Results for films that contain nitrogen: mean nearest-neighbour distance and surface energy

The table lists 11 films that contain nitrogen together with their mean nearest-neighbour distance and surface energy. All values were calculated with PET-OMAD-S in UPET.

| crystal | crystal structure | film | mean nearest-neighbour distance (Å) | surface energy (J/m²) |
|---|---|---|---|---|
| Zr3Hf3SiC2N3(010) | Cm | 10.0 Å | 2.18 | 3.217 |
| Ta2NbCN2(010) | Amm2 | 4.6 Å | 1.97 | 3.124 |
| Nb2CN(11-20) | R-3m | 7.9 Å | 2.12 | 2.868 |
| Sc2InN3(10-10) | P-3m1 | 5.6 Å | 2.04 | 2.754 |
| Y2ScAlN4(11-20) | R3m | 8.1 Å | 2.13 | 2.138 |
| Ti2CN(010) | Cmmm | 4.2 Å | 2.03 | 1.776 |
| Hf4CN2(100) | I-4m2 | 6.8 Å | 2.20 | 1.645 |
| InAlN2(11-20) | P3m1 | 5.0 Å | 1.93 | 1.611 |
| Nb4N3(100) | I4/mmm | 6.5 Å | 2.10 | 1.499 |
| Hf2TiN3(001) | I4/mmm | 13.5 Å | 2.15 | 1.153 |
| Ga2PN(11-20) | P3m1 | 3.5 Å | 1.94 | 0.407 |

The largest mean nearest-neighbour distance in this set belongs to Hf4CN2(100), and the smallest mean nearest-neighbour distance belongs to InAlN2(11-20). Their values are 2.20 Å and 1.93 Å. The mean nearest-neighbour distance does not follow the surface energy in any obvious way. Neither one rises or falls with the other across the table.